We calculated the maximum atomic spin moments of 6 crystals of three elements with r2SCAN+D3(BJ), using the unnamed plane-wave code. The results are collected in the table. Before these calculations, all structures were relaxed with PBEsol. Mind that the mean atomic mass is not calculated here. It is fixed by the chemical formula.

```
crystal	structure	mean atomic mass (u)	max. spin moment of an atom (μB)
Ir2SiGe	Heusler	121.3	0.5
VNF	Cmmm	28.0	1.2
NbVO4	P2_1/c	34.6	1.4
VPF	Cmmm	33.6	1.7
VAsF	Cmmm	48.3	1.9
GdGaO3	C2/m	55.0	6.9
```

The maximum atomic spin moment does not follow the mean atomic mass in any clear way here. Along VNF 1.2 μB, VPF 1.7 μB, VAsF 1.9 μB, where only one element moves down its group, the maximum atomic spin moment rises step by step.